### Calculated Fermi velocity and density of states near the Fermi level for crystals with the hcp structure

What follows is a table of Fermi velocity and density of states near the Fermi level for 10 crystals with the hcp structure, computed with PBEsol in FLEUR.

```
crystal  mean Fermi velocity (×10⁵ m/s)  DOS within 0.2 eV of the Fermi level (states/eV per atom)
Al                                15.04                                                      0.410
Ge                                14.54                                                      0.422
Sn                                12.44                                                      0.510
Na                                10.64                                                      0.458
Os                                 7.99                                                      0.584
Ir                                 5.75                                                      1.134
Co                                 3.80                                                      0.844
Ni                                 2.01                                                      1.970
Tb                                 0.78                                                      6.411
Dy                                 0.37                                                     14.353
```

For Al the density of states near the Fermi level is 0.410 states/eV per atom, the lowest in the set, whereas Dy reaches 14.353 states/eV per atom, the highest. There is a tendency for density of states near the Fermi level and Fermi velocity to move in opposite directions: where the density of states near the Fermi level is higher, the Fermi velocity is usually lower. Against the tendency, Sn and Na stand the other way round in Fermi velocity: Sn has the higher density of states near the Fermi level (0.510 states/eV per atom vs. 0.458 states/eV per atom), but a Fermi velocity of 12.44 ×10⁵ m/s, which is higher than 10.64 ×10⁵ m/s.